This table covers 6 crystals that contain silicon. It shows Fermi velocity and density of states near the Fermi level. These were computed with r2SCAN, using Quantum ESPRESSO. Geometry: relaxed with PBE before the calculations shown here. Unlike the other columns, the mean atomic mass is not computed. The formula gives it.

| crystal | structure | mean atomic mass (u) | mean Fermi velocity (×10⁵ m/s) | DOS within 0.2 eV of the Fermi level (states/eV per atom) |
|---|---|---|---|---|
| CaSi | Cmcm | 34.1 | 4.0 | 0.381 |
| WSi2 | P6/mmm | 80.0 | 8.4 | 0.400 |
| NiSi2 | I4/mmm | 38.3 | 6.7 | 0.509 |
| TiPtSi2 | P4/mmm | 74.8 | 4.8 | 0.560 |
| NiPtSi | half-Heusler | 94.0 | 6.9 | 0.587 |
| WSi2 | fluorite | 80.0 | 5.0 | 0.736 |

Crystals with a higher mean atomic mass mostly have a higher Fermi velocity as well. The tendency does not hold for TiPtSi2 and NiSi2. The mean atomic mass is 74.8 u for TiPtSi2 and 38.3 u for NiSi2. The Fermi velocity is 4.8 ×10⁵ m/s for TiPtSi2 and 6.7 ×10⁵ m/s for NiSi2, so lower for TiPtSi2. WSi2 (P6/mmm) has the highest Fermi velocity, at 8.4 ×10⁵ m/s. CaSi has the lowest, at 4.0 ×10⁵ m/s.